Minimum direct gap and lattice parameter a of crystals of space group P-4m2 that contain nitrogen from calculation

For this numerical experiment the minimum direct gap and lattice parameter a of 6 crystals of space group P-4m2 that contain nitrogen were calculated with MS2, using GPAW 26.7.0, and the results are collected in the following table. The mean atomic mass is included for comparison. It follows from the formula and is not an outcome of the calculations.

```
crystal	minimum direct gap (eV)	mean atomic mass (u)	a (Å)
GaInN2	0.3	53.1	3.36
InBN2	0.9	38.4	2.91
ScInN2	1.9	46.9	3.52
GaAlN2	2.9	31.2	3.16
ScAlN2	3.2	25.0	3.26
AlBN2	3.5	16.5	2.79
```

At the upper end of the lattice parameter a values stands ScInN2 with 3.52 Å, and at the lower end stands AlBN2 with 2.79 Å. A general tendency emerges from the data, in that a higher mean atomic mass is usually found in crystals with a larger lattice parameter a. Not all crystals follow the trend, as ScAlN2 and InBN2 show. The lattice parameter a is larger for ScAlN2 (3.26 Å versus 2.91 Å), but the mean atomic mass of ScAlN2, 25.0 u, is lower than that of InBN2, 38.4 u.